The following table presents the volume per atom and density of 13 crystals of space group P4/nmm, as calculated with SevenNet-0 using SevenNet 0.13.0. The mean atomic mass follows from the formula of each compound and is included for reference, not as a calculated result.

| crystal | mean atomic mass (u) | volume per atom (Å³) | density (g/cm³) |
|---|---|---|---|
| CaTi2Sn2 | 74.6 | 25.110 | 4.936 |
| NbSiC | 44.3 | 12.255 | 6.007 |
| PdRuGe | 93.4 | 15.266 | 10.157 |
| TaAsO5 | 48.0 | 13.306 | 5.988 |
| NbNiSi | 59.9 | 15.617 | 6.369 |
| CuBiSeO | 91.9 | 17.672 | 8.633 |
| YInN2 | 57.9 | 13.941 | 6.901 |
| InNiPd | 93.3 | 16.203 | 9.563 |
| SmZnSi | 81.3 | 20.257 | 6.662 |
| LaSnO | 91.2 | 23.494 | 6.446 |
| Sc4AlGaN6 | 30.0 | 10.743 | 4.644 |
| ScAlN2 | 25.0 | 10.124 | 4.098 |
| CoNiSi4 | 38.3 | 13.079 | 4.866 |

Among the crystals in the table, CaTi2Sn2 has the largest volume per atom, at 25.110 Å³, and ScAlN2 has the smallest volume per atom, at 10.124 Å³. As a rule, though with some deviations, the crystals whose volume per atom is larger are also those whose mean atomic mass is higher. One deviation concerns CaTi2Sn2 and PdRuGe. The volume per atom is larger for CaTi2Sn2, at 25.110 Å³ against 15.266 Å³, but the mean atomic mass of CaTi2Sn2, 74.6 u, is lower than that of PdRuGe, 93.4 u.